This table gives calculated values of the electron affinity and band gap for 6 films that contain aluminium. The calculations used PBE+D2 as implemented in Quantum ESPRESSO. Before these calculations, the structures were relaxed with a different method, PBEsol.

| crystal | crystal structure | film | electron affinity (eV) | band gap (eV) |
|---|---|---|---|---|
| Al2SbP(11-20) | R3m | 8.2 Å | 4.2 | 0.891 |
| AlSb(10-10) | wurtzite | 15.1 Å | 3.8 | 0.973 |
| Al2SbAs(11-20) | P3m1 | 10.4 Å | 4.0 | 1.050 |
| Al3P2N(11-20) | P3m1 | 7.2 Å | 4.0 | 1.576 |
| AlN(11-20) | wurtzite | 9.3 Å | 2.8 | 2.991 |
| NaLiAl2O4(010) | C2/m | 7.1 Å | 2.1 | 3.122 |

Of the crystals in the table, NaLiAl2O4(010) has the largest band gap at 3.122 eV, and Al2SbP(11-20) has the smallest, at 0.891 eV. As a rule, a larger band gap goes with a smaller electron affinity, though the pattern is not strict. One counterexample is Al3P2N(11-20), whose band gap of 1.576 eV is larger than that of AlSb(10-10) (0.973 eV), although its electron affinity, 4.0 eV, is larger than the 3.8 eV of AlSb(10-10). Taking the 3 crystals that contain antimony as a group, their mean band gap is 0.971 eV. The remaining crystals average 2.563 eV.